Shear modulus, elastic constant C11 and density in crystals that contain nitrogen, calculated values

The shear modulus, elastic constant C11 and density of 12 crystals that contain nitrogen are given below. Each value is a calculated result. The calculations used PET-OMAD-S in UPET.

| crystal | shear modulus (GPa) | C11 (GPa) | density (g/cm³) |
|---|---|---|---|
| V2WN3 (P-62c) | 226 | 588.4 | 10.1 |
| NbN (rock salt) | 168 | 688.1 | 8.5 |
| Zr3HfCN3 (Pm-3m) | 146 | 518.4 | 8.8 |
| Hf5GeN8 (F-43m) | 99 | 336.8 | 10.2 |
| YMo4N5 (P4/mmm) | 26 | 132.2 | 5.1 |
| Al3Ga5As5N3 (P3m1) | 37 | 125.0 | 4.9 |
| TaWCN (P31m) | 222 | 604.7 | 15.4 |
| KN3 (P4/mmm) | 6 | 36.9 | 2.0 |
| Ta5NbN6 (P-6) | 176 | 483.5 | 13.3 |
| NaYZnN2 (I4mm) | 42 | 147.2 | 4.6 |
| Mg4TiN4 (P-43m) | 75 | 248.5 | 3.0 |
| CuAsN2 (I-42d) | 63 | 215.6 | 6.2 |

The elastic constant C11 mostly grows with the shear modulus. A few crystals may break this pattern. An exception: V2WN3 has a shear modulus of 226 GPa, above the 168 GPa of NbN. Its elastic constant C11, 588.4 GPa, is lower than the 688.1 GPa of NbN. Of all crystals here, NbN has the highest elastic constant C11. Its value is 688.1 GPa. The lowest elastic constant C11 is that of KN3, at 36.9 GPa.